I ran LDA calculations in Elk for 9 crystals with the zinc-blende structure, and the table collects their band gaps. Structure relaxation was done earlier with PBEsol, and I kept those structures here. The mean atomic mass needs no calculation and follows directly from each formula.

```
crystal  band gap (eV)  mean atomic mass (u)
GaAs               0.2                  72.3
CuBr               0.4                  71.7
CdTe               0.5                 120.0
BSb                0.7                  66.3
AlSb               1.2                  74.4
AlAs               1.4                  51.0
AlP                1.5                  29.0
AlN                3.2                  20.5
BeO                6.7                  12.5
```

On the whole, mean atomic mass falls as band gap rises in this table, with some exceptions. One exception is CdTe: its band gap is larger than that of GaAs (0.5 eV against 0.2 eV), yet its mean atomic mass is higher (120.0 u against 72.3 u). LDA usually underestimates band gaps relative to measurement.